# Volumes per atom in a set of crystals of space group P4/mmm

This table covers volumes per atom for 7 crystals of space group P4/mmm. The numbers come from calculations. They were run in UPET with PET-OMAD-S. The atomic mass values are not results of the calculations. They follow from the composition in the formula.

\begin{tabular}{lrr}
\hline
crystal & volume per atom (Å³) & mean atomic mass (u) \\
\hline
BaCaZr2O6 & 14.17 & 46 \\
TiTaAl5Mo & 15.63 & 57 \\
ZnCuH2 & 8.15 & 33 \\
In4Ni3Ag & 15.98 & 93 \\
AlGa3 & 17.20 & 59 \\
TiCu & 13.63 & 56 \\
Ba2HfPbO6 & 15.02 & 76 \\
\hline
\end{tabular}

Among these crystals, AlGa3 has the largest volume per atom. ZnCuH2 has the smallest one. There is a trend here. Where the volume per atom is larger, the mean atomic mass is mostly higher as well. Not every pair fits. BaCaZr2O6 has the larger volume per atom, 14.17 Å³ compared with 13.63 Å³ for TiCu. Its mean atomic mass, 46 u, is lower than the 56 u of TiCu.